For 11 crystals that contain germanium, the effective electron mass, band gap and volume per atom given here were computed at the revPBE level using SIESTA.

| crystal | structure | electron mass (mₑ) | band gap (eV) | volume per atom (Å³) |
|---|---|---|---|---|
| ZrGeO4 | I4_1/a | 0.8 | 3.5 | 11.0 |
| SiGeO4 | Cc | 0.8 | 4.1 | 15.7 |
| ZrHfGe2O8 | I-4 | 0.7 | 3.6 | 10.9 |
| GeSnO4 | I-4 | 0.6 | 2.5 | 19.7 |
| GeO2 | P6_222 | 0.5 | 2.6 | 17.2 |
| Si3GeO8 | P2/m | 0.4 | 3.0 | 8.7 |
| LaTaGe2O8 | I-4m2 | 0.4 | 2.7 | 13.3 |
| Zr2GeSnO8 | I-42m | 0.4 | 1.9 | 11.6 |
| CdSi2GeO7 | C2 | 0.4 | 2.5 | 11.5 |
| ZrGeO4 | Cmmm | 0.3 | 1.1 | 11.8 |
| In2Ge2O7 | C2/m | 0.2 | 1.4 | 14.0 |

The band gaps and effective electron masses broadly follow each other: where the band gap is larger, the effective electron mass is mostly larger too. A case that does not fit is the comparison of Si3GeO8 (band gap 3.0 eV, effective electron mass 0.4 mₑ) with GeSnO4 (band gap 2.5 eV, effective electron mass 0.6 mₑ), where the larger band gap is accompanied by a smaller effective electron mass.